## Volume per atom and maximum zone-centre phonon frequency without LO shift in crystals that contain copper, computed values

We ran PET-MAD-S 1.6+D3(BJ) calculations in UPET 0.3.1 for 8 crystals that contain copper. The table shows the resulting volume per atom and maximum zone-centre phonon frequency without LO shift.

```
crystal,structure,volume per atom (Å³),"max. phonon at Γ, no LO shift (cm⁻¹)"
Zn2InCuSe4,I-42m,23.23,221
ScCuBr2Cl2,Cm,24.13,324
AlCuBr2Cl2,Cm,22.88,382
CdCu2SiSe4,I-42m,22.01,404
Cu2WSe2S2,Cmm2,22.66,439
ZnCu2SiSeS3,Cm,18.33,477
GaCu2BSe4,I-4,18.99,521
BeCu2SiSeS3,Cm,16.97,572
```

Crystals with a higher maximum zone-centre phonon frequency without LO shift tend to have a smaller volume per atom. Compare ScCuBr2Cl2 (maximum zone-centre phonon frequency without LO shift 324 cm⁻¹, volume per atom 24.13 Å³) with Zn2InCuSe4 (maximum zone-centre phonon frequency without LO shift 221 cm⁻¹, volume per atom 23.23 Å³). ScCuBr2Cl2 has the higher maximum zone-centre phonon frequency without LO shift, yet the larger volume per atom. The volume per atom spans from 16.97 Å³ for BeCu2SiSeS3 to 24.13 Å³ for ScCuBr2Cl2.